**Calculated electron affinity and ionisation energy of films with (11-20) faces**

Calculations with HSEsol in VASP gave electron affinity and ionisation energy for 7 films with (11-20) faces. The results are listed below. The structures used here come from a relaxation with PBE. That step came first.

```json
[
  {"crystal": "Y3C2I(11-20)", "crystal structure": "P-3m1", "film": "3.7 Å", "electron affinity (eV)": 2.0, "ionisation energy (eV)": 2.36},
  {"crystal": "SnPb2SeS2(11-20)", "crystal structure": "P3m1", "film": "6.4 Å", "electron affinity (eV)": 3.8, "ionisation energy (eV)": 4.73},
  {"crystal": "B2SbAs(11-20)", "crystal structure": "P3m1", "film": "7.1 Å", "electron affinity (eV)": 4.0, "ionisation energy (eV)": 5.43},
  {"crystal": "AlGaSbAs(11-20)", "crystal structure": "P3m1", "film": "6.3 Å", "electron affinity (eV)": 4.5, "ionisation energy (eV)": 5.53},
  {"crystal": "Al2InP2N(11-20)", "crystal structure": "P3m1", "film": "7.5 Å", "electron affinity (eV)": 3.9, "ionisation energy (eV)": 5.78},
  {"crystal": "AlB2P3(11-20)", "crystal structure": "P3m1", "film": "6.8 Å", "electron affinity (eV)": 4.5, "ionisation energy (eV)": 5.85},
  {"crystal": "CdS(11-20)", "crystal structure": "NiAs type", "film": "7.6 Å", "electron affinity (eV)": 4.4, "ionisation energy (eV)": 6.92}
]
```

Split the table by whether the crystals contain aluminium. The 3 that do have a mean electron affinity of 4.3 eV. The others have a mean of 3.5 eV. A higher ionisation energy mostly goes with a larger electron affinity. CdS(11-20) does not follow this. Its ionisation energy is higher than that of AlGaSbAs(11-20), 6.92 eV against 5.53 eV. Yet its electron affinity is smaller: 4.4 eV against 4.5 eV.